# Values of effective hole mass, mean nearest-neighbour distance and energy above the bulk for single layers

This table contains calculated effective hole mass, mean nearest-neighbour distance and energy above the bulk for 13 single layers. Method: rev-vdW-DF2. Code: VASP.

```json
[
  {"crystal": "BAs", "hole mass (mₑ)": 0.157, "mean nearest-neighbour distance (Å)": 1.956, "energy above the bulk (J/m²)": 0.313},
  {"crystal": "SnBiSbTe4", "hole mass (mₑ)": 0.176, "mean nearest-neighbour distance (Å)": 3.089, "energy above the bulk (J/m²)": 0.344},
  {"crystal": "Ga4TeSeS2", "hole mass (mₑ)": 0.203, "mean nearest-neighbour distance (Å)": 2.446, "energy above the bulk (J/m²)": 0.257},
  {"crystal": "PbSnS2", "hole mass (mₑ)": 0.247, "mean nearest-neighbour distance (Å)": 2.633, "energy above the bulk (J/m²)": 0.479},
  {"crystal": "ZrS2", "hole mass (mₑ)": 0.260, "mean nearest-neighbour distance (Å)": 2.566, "energy above the bulk (J/m²)": 0.323},
  {"crystal": "Ga3In3Te2Se4", "hole mass (mₑ)": 0.268, "mean nearest-neighbour distance (Å)": 2.585, "energy above the bulk (J/m²)": 0.244},
  {"crystal": "SnSeS", "hole mass (mₑ)": 0.350, "mean nearest-neighbour distance (Å)": 2.649, "energy above the bulk (J/m²)": 0.297},
  {"crystal": "SiP", "hole mass (mₑ)": 0.443, "mean nearest-neighbour distance (Å)": 2.277, "energy above the bulk (J/m²)": 0.323},
  {"crystal": "Sn2SeS3", "hole mass (mₑ)": 0.466, "mean nearest-neighbour distance (Å)": 2.614, "energy above the bulk (J/m²)": 0.285},
  {"crystal": "CdPSe3", "hole mass (mₑ)": 0.525, "mean nearest-neighbour distance (Å)": 2.340, "energy above the bulk (J/m²)": 0.286},
  {"crystal": "WMoSeS3", "hole mass (mₑ)": 0.530, "mean nearest-neighbour distance (Å)": 2.428, "energy above the bulk (J/m²)": 0.369},
  {"crystal": "WMoTe3Se", "hole mass (mₑ)": 0.583, "mean nearest-neighbour distance (Å)": 2.637, "energy above the bulk (J/m²)": 0.370},
  {"crystal": "InS", "hole mass (mₑ)": 3.778, "mean nearest-neighbour distance (Å)": 2.541, "energy above the bulk (J/m²)": 0.256}
]
```

The effective hole mass is largest for InS and smallest for BAs, at 3.778 mₑ and 0.157 mₑ respectively. The effective hole mass does not follow the energy above the bulk in any consistent way here. Ga4TeSeS2 (energy above the bulk 0.257 J/m²) and InS (energy above the bulk 0.256 J/m²) are nearly equal in energy above the bulk but not in effective hole mass, which is 0.203 mₑ for Ga4TeSeS2 and 3.778 mₑ for InS.